Maximum atomic spin moment, change in volume per atom and substitution energy of point defects in crystals that contain oxygen

The table lists maximum atomic spin moment, change in volume per atom and substitution energy for 7 point defects in crystals that contain oxygen. All values were calculated with PBEsol in the unnamed code.

| crystal | crystal structure | defect | max. spin moment of an atom (μB) | change in volume (%) | substitution energy (eV) |
|---|---|---|---|---|---|
| BaNiO2 | Cmcm | Cu-doped, cell of 32 atoms | 0.42 | 0.24 | 0.77 |
| Li2FeCoO4 | R-3m | Zn-doped, cell of 32 atoms | 3.49 | 3.08 | 2.67 |
| RuO2 | P4_2/mnm | Mn-doped, cell of 24 atoms | 2.20 | -1.43 | -1.75 |
| V2O3 | R-3c | F-doped, cell of 40 atoms | 0.97 | 0.83 | 0.86 |
| CaMoO4 | I4_1/a | Ta-doped, cell of 48 atoms | 0.12 | -0.10 | 0.00 |
| Y2O3 | C2/m | Sn-doped, cell of 30 atoms | 0.17 | 0.59 | 6.38 |
| Sc2O3 | C2/m | P-doped, cell of 45 atoms | 0.37 | 2.79 | 7.77 |

Of all entries, Zn-doped Li2FeCoO4 shows the largest change in volume per atom (3.08 %) and Mn-doped RuO2 the smallest (-1.43 %). Substitution energy and change in volume per atom tend to rise together. A higher substitution energy usually comes with a larger change in volume per atom. Sn-doped Y2O3 and Zn-doped Li2FeCoO4 go against this. Sn-doped Y2O3 has the higher substitution energy (6.38 eV against 2.67 eV), yet its change in volume per atom is smaller: 0.59 % against 3.08 %. Energies are for neutral defects, with atoms taken from or given to the pure elements.